## Computed change in volume per atom and density of states near the Fermi level for point defects in crystals that contain lead

The following table summarizes the change in volume per atom and density of states near the Fermi level calculated for 8 point defects in crystals that contain lead, where every calculation used LDA in VASP.

| crystal | crystal structure | defect | change in volume (%) | DOS within 0.4 eV of the Fermi level (states/eV per atom) |
|---|---|---|---|---|
| ZrTiPb2 | Pmma | 12.5% W | -0.15 | 0.710 |
| TlPb | R-3m | 6.25% Ga | -0.93 | 0.385 |
| TaPbS2 | P6_3/mmc | 6.25% O | -1.14 | 0.271 |
| Li6PtPb2 | P-62m | Sb-doped, cell of 27 atoms | -0.12 | 0.254 |
| GePb3C2 | P3m1 | 25% B | 0.35 | 0.242 |
| Si3Sn2Pb3 | P3m1 | 16.7% P | 0.66 | 0.231 |
| TiVPb2O6 | P4/mmm | 16.7% As | 22.12 | 0.219 |
| Ge6SnPb | P3m1 | Bi-doped, cell of 32 atoms | 2.50 | 0.192 |

Among the crystals in the table, TiVPb2O6 with 16.7% As has the largest change in volume per atom (22.12 %), whereas TaPbS2 with 6.25% O has the smallest (-1.14 %). Across the table, the density of states near the Fermi level generally runs opposite to the change in volume per atom: where the change in volume per atom is larger, the density of states near the Fermi level is usually lower. Not all pairs follow the trend. For ZrTiPb2 with 12.5% W, the change in volume per atom is larger than for TaPbS2 with 6.25% O (-0.15 % against -1.14 %), while the density of states near the Fermi level of ZrTiPb2 with 12.5% W (0.710 states/eV per atom) is higher than that of TaPbS2 with 6.25% O (0.271 states/eV per atom).